**Table of density, elastic constant C12, Poisson's ratio and lattice parameter c for crystals with the wurtzite structure**

Below are the density, elastic constant C12, Poisson's ratio and lattice parameter c of 8 crystals with the wurtzite structure. These were computed, not measured. We used MACE-MPA-0+D3(BJ) as run in MACE.

```
crystal  density (g/cm³)  C12 (GPa)  Poisson's ratio  c (Å)
GaP                 4.11      61.00            0.294   6.34
ZnS                 4.14      64.49            0.327   6.24
CdS                 4.74      53.87            0.405   6.80
ZnSe                5.23      54.55            0.327   6.57
CdSe                5.49      39.03            0.379   7.09
ZnO                 5.56     122.47            0.373   5.28
ZnTe                5.58      43.03            0.332   7.08
CdO                 6.41      99.82            0.423   5.71
```

The highest elastic constant C12 belonged to ZnO. It came to 122.47 GPa. The lowest belonged to CdSe, at 39.03 GPa. The crystal first by lattice parameter c was last by elastic constant C12, and so on through the whole table. No pair broke this. We followed one group downward: CdO 99.82 GPa, CdS 53.87 GPa, CdSe 39.03 GPa. The elastic constant C12 dropped at each step.